# Values of density and volume per atom for crystals of space group I-4m2

With PBE in VASP, the density and volume per atom were calculated for 12 crystals of space group I-4m2, and the table collects the results. No calculation is needed for the mean atomic mass, which follows from the formula.

| crystal | density (g/cm³) | volume per atom (Å³) | mean atomic mass (u) |
|---|---|---|---|
| Mg3Cd2Te5 | 4.4 | 35.17 | 93.57 |
| Ga5Sb3As2 | 5.2 | 27.39 | 86.37 |
| AlGa2As3 | 4.6 | 23.69 | 65.20 |
| Ga5As3P2 | 4.7 | 22.52 | 63.53 |
| Hf8H | 12.9 | 20.47 | 158.77 |
| WS2 | 8.5 | 16.24 | 82.65 |
| SnBi2O5 | 8.3 | 15.35 | 77.08 |
| Ga3AsN2 | 5.7 | 15.13 | 52.02 |
| Al3AsN2 | 3.6 | 13.99 | 30.65 |
| Mg2ZnO3 | 3.7 | 12.25 | 27.00 |
| Be | 1.6 | 9.65 | 9.01 |
| B3AsN2 | 4.5 | 8.28 | 22.56 |

Where the mean atomic mass is higher, the density is mostly higher too. The tendency does not hold for Mg3Cd2Te5 and Ga3AsN2: the mean atomic mass of Mg3Cd2Te5 is higher (93.57 u against 52.02 u), but its density, 4.4 g/cm³, is lower than that of Ga3AsN2, 5.7 g/cm³. Mg3Cd2Te5 is less dense than Ga3AsN2 despite its heavier atoms, because they take up more room: 35.17 Å³ per atom against 15.13 Å³. As density is mean atomic mass over volume per atom, this accounts for the difference. In the table, the highest density belongs to Hf8H (12.9 g/cm³) and the lowest density to Be (1.6 g/cm³).